# A comparison of density of states near the Fermi level and work function across films that contain germanium

The table below lists the density of states near the Fermi level and work function of 8 films that contain germanium, all calculated with LDA in SIESTA 5.4.2. All calculations start from crystal structures that were first relaxed with PBEsol.

| crystal | crystal structure | film | DOS within 0.2 eV of the Fermi level (states/eV per atom) | work function (eV) |
|---|---|---|---|---|
| Ni2SiGe(100) | P2_1 | 9.2 Å | 0.4 | 4.73 |
| NiPdSiGe(010) | P2_1/m | 3.4 Å | 0.5 | 4.77 |
| NiGe(001) | Pnma | 8.6 Å | 0.5 | 4.59 |
| CoNiSiGe(010) | Pmc2_1 | 5.8 Å | 0.5 | 4.33 |
| TiWSi2Ge2(110) | F222 | 4.1 Å | 0.6 | 4.28 |
| TiSiGe(001) | C2/c | 8.6 Å | 0.8 | 3.87 |
| Y2NiCuGe(100) | – | 8 Å, Cu at the surface | 0.8 | 3.54 |
| TiNbGe2(100) | Cmmm | 5.4 Å | 1.1 | 4.15 |

In most cases, a crystal with a higher density of states near the Fermi level than another has a smaller work function. Among the departures from this tendency is TiNbGe2(100). Its density of states near the Fermi level of 1.1 states/eV per atom exceeds the 0.8 states/eV per atom of Y2NiCuGe(100), whereas its work function (4.15 eV) is larger than the 3.54 eV found for Y2NiCuGe(100). Of all entries, NiPdSiGe(010) shows the largest work function and Y2NiCuGe(100) the smallest.